**Crystals that contain palladium: elastic constant C11, elastic constant C12 and longitudinal speed of sound**

I ran PBE calculations in Quantum ESPRESSO 7.5 on 18 crystals that contain palladium, and the table below collects their elastic constant C11, elastic constant C12 and longitudinal speed of sound. The mean atomic mass needs no calculation. It is fixed by the formula.

\begin{tabular}{lrrrrr}
\hline
crystal & structure & C11 (GPa) & C12 (GPa) & longitudinal speed of sound (km/s) & mean atomic mass (u) \\
\hline
NiPd3 & Cu3Au type & 220.03 & 151 & 4.8 & 94.49 \\
AuPd3 & Cu3Au type & 202.56 & 149 & 4.1 & 129.06 \\
BePd & CsCl type & 241.53 & 143 & 5.6 & 57.72 \\
Au3Pd & Cu3Au type & 163.36 & 140 & 3.3 & 174.33 \\
MnFePd6 & Fm-3m & 213.69 & 138 & 4.9 & 93.66 \\
Cu3Pd & Cu3Au type & 185.80 & 128 & 4.7 & 74.26 \\
ScPd3 & Cu3Au type & 199.29 & 120 & 4.9 & 91.05 \\
InPd & CsCl type & 133.91 & 105 & 3.9 & 110.62 \\
ScZnAlPd & F-43m & 129.27 & 99 & 5.0 & 60.93 \\
Al2Pd & antifluorite & 146.39 & 92 & 5.5 & 53.46 \\
MnPd & P4/mmm & 191.85 & 84 & 4.8 & 80.68 \\
CaPd2 & cubic Laves & 132.86 & 77 & 4.5 & 84.31 \\
Cd3Pd & Cu3Au type & 100.13 & 75 & 3.5 & 110.91 \\
LiPd & CsCl type & 98.45 & 63 & 4.0 & 56.68 \\
PdAs2 & Pa-3 & 215.69 & 62 & 4.8 & 85.42 \\
Be5Pd & F-43m & 337.35 & 55 & 8.3 & 25.25 \\
CaPd & CsCl type & 75.52 & 46 & 3.9 & 73.25 \\
BePdF6 & R-3 & 96.89 & 11 & 5.0 & 28.68 \\
\hline
\end{tabular}

- On the whole, a higher mean atomic mass mostly comes with a lower longitudinal speed of sound here.
- Compare MnFePd6 with LiPd: MnFePd6 has the higher mean atomic mass (93.66 u versus 56.68 u), but a longitudinal speed of sound (4.9 km/s) that is higher than that of LiPd (4.0 km/s).
- The crystals that contain beryllium, 3 in number, average 6.3 km/s in longitudinal speed of sound, while the rest average 4.4 km/s.
- The highest longitudinal speed of sound in the table belongs to Be5Pd, at 8.3 km/s, and the lowest to Au3Pd, at 3.3 km/s.